We use the unnamed code to calculate, with PBE+D3(BJ), the maximum zone-centre phonon frequency without LO shift, effective hole mass and mean nearest-neighbour distance of 8 crystals that contain bismuth. The table collects the results. We cannot tell from such calculations whether every crystal here can be made. A few of them exist only on paper.

| crystal | structure | max. phonon at Γ, no LO shift (cm⁻¹) | hole mass (mₑ) | mean nearest-neighbour distance (Å) |
|---|---|---|---|---|
| LiBiBr2Cl2 | Cmmm | 263.13 | 0.720 | 2.685 |
| Bi3SbS6 | R-3m | 270.00 | 0.357 | 2.734 |
| BaBiS2F | P4/nmm | 360.76 | 0.818 | 2.631 |
| Bi4S3O3 | C2 | 412.10 | 0.496 | 2.373 |
| LaBiI2O2 | P4mm | 436.01 | 0.760 | 2.720 |
| ScBiS2O | P4/nmm | 526.17 | 0.192 | 2.412 |
| AgBiO2 | R-3m | 538.71 | 1.535 | 2.144 |
| TaBiC2 | P6_3mc | 742.97 | 0.392 | 2.120 |

Crystals with a larger mean nearest-neighbour distance mostly have a lower maximum zone-centre phonon frequency without LO shift. LaBiI2O2 and BaBiS2F break the tendency. The mean nearest-neighbour distance is larger for LaBiI2O2 (2.720 Å, against 2.631 Å), while the maximum zone-centre phonon frequency without LO shift is higher for LaBiI2O2 (436.01 cm⁻¹, against 360.76 cm⁻¹). For AgBiO2 and TaBiC2, the mean nearest-neighbour distance is almost equal at 2.144 Å and 2.120 Å, whereas the maximum zone-centre phonon frequency without LO shift comes to 538.71 cm⁻¹ and 742.97 cm⁻¹.